Computed minimum direct gap, effective electron mass and formation energy across a set of crystals that contain zinc

This table reports the minimum direct gap, effective electron mass and formation energy of 10 crystals that contain zinc, calculated with PBE using VASP. No calculation is involved in the mean atomic mass, which follows from the composition given by the formula.

```
crystal       structure  minimum direct gap (eV)  electron mass (mₑ)  mean atomic mass (u)  formation energy (eV/atom)
Zn3HgSeS3          P3m1                    0.735               0.100                    71                       −0.58
BaZnNF           P4/nmm                    1.554               0.310                    59                       −1.48
Zn2Hg3Pb3Se8       Cmm2                    0.772               0.329                   124                       −0.36
Mg3Zn2CdO6           Cm                    1.373               0.253                    34                       −1.96
Zn7HgSe2S6           Cm                    1.178               0.133                    63                       −0.68
MgZn3S4              Cm                    2.256               0.191                    44                       −0.95
MgZnGe2O4            Pm                    2.417               0.925                    37                       −1.53
ZnSnTe2          P6_3mc                    0.863               0.348                   110                       −0.24
MgZn2Hg2S5         Imm2                    0.977               0.130                    72                       −0.64
Ca3Zn2O5           R-3m                    2.740               0.347                    33                       −2.26
```

There is a general tendency for the formation energy to be lower where the minimum direct gap is larger. This does not hold for MgZn3S4 compared with Mg3Zn2CdO6. With a larger minimum direct gap, 2.256 eV versus 1.373 eV, MgZn3S4 nonetheless has a higher formation energy, −0.95 eV/atom versus −1.96 eV/atom. Among these crystals, Ca3Zn2O5 has the largest minimum direct gap, 2.740 eV, and Zn3HgSeS3 the smallest minimum direct gap, 0.735 eV.